Computed change in volume per atom and gap between filled and empty levels of tellurium-doped crystals that contain sulfur

This table collects calculated change in volume per atom and gap between filled and empty levels for 13 tellurium-doped crystals that contain sulfur. The calculations used LDA and were carried out in CP2K 2026.2.

| crystal | crystal structure | defect | change in volume (%) | gap between filled and empty levels (eV) |
|---|---|---|---|---|
| Cd6SeS5 | Cm | Te-doped, cell of 24 atoms | 2.687 | 0.686 |
| ZrSnS4 | P2/m | Te-doped, cell of 24 atoms | 3.379 | 0.000 |
| ZnCdSeS | R3m | Te-doped, cell of 28 atoms | 1.614 | 0.953 |
| HgS | zinc blende | Te-doped, cell of 32 atoms | 1.963 | 0.000 |
| SnS2 | Fd-3m | Te-doped, cell of 48 atoms | 1.416 | 0.628 |
| TiSnSeS3 | P3m1 | Te-doped, cell of 24 atoms | 2.358 | 0.000 |
| ZnS | P6_3mc | Te-doped, cell of 32 atoms | 2.596 | 1.594 |
| CdZnS2 | P3m1 | Te-doped, cell of 36 atoms | 2.117 | 1.186 |
| Sb2SeSI2 | Pmc2_1 | Te-doped, cell of 24 atoms | 1.868 | 0.985 |
| MoSeS | C2/m | Te-doped, cell of 24 atoms | 3.088 | 0.683 |
| GaS | R-3m | Te-doped, cell of 52 atoms | 1.981 | 1.362 |
| GaIn3Se2S2 | P3m1 | Te-doped, cell of 32 atoms | 1.712 | 0.361 |
| MoS2 | P6_3/mmc | Te-doped, cell of 24 atoms | 3.531 | 0.619 |

Sorting by gap between filled and empty levels does not produce any recognizable order in the change in volume per atom. The gap between filled and empty levels is almost equal for Te-doped SnS2 and Te-doped MoS2, at 0.628 eV and 0.619 eV. Their change in volume per atom differs clearly, with 1.416 % against 3.531 %.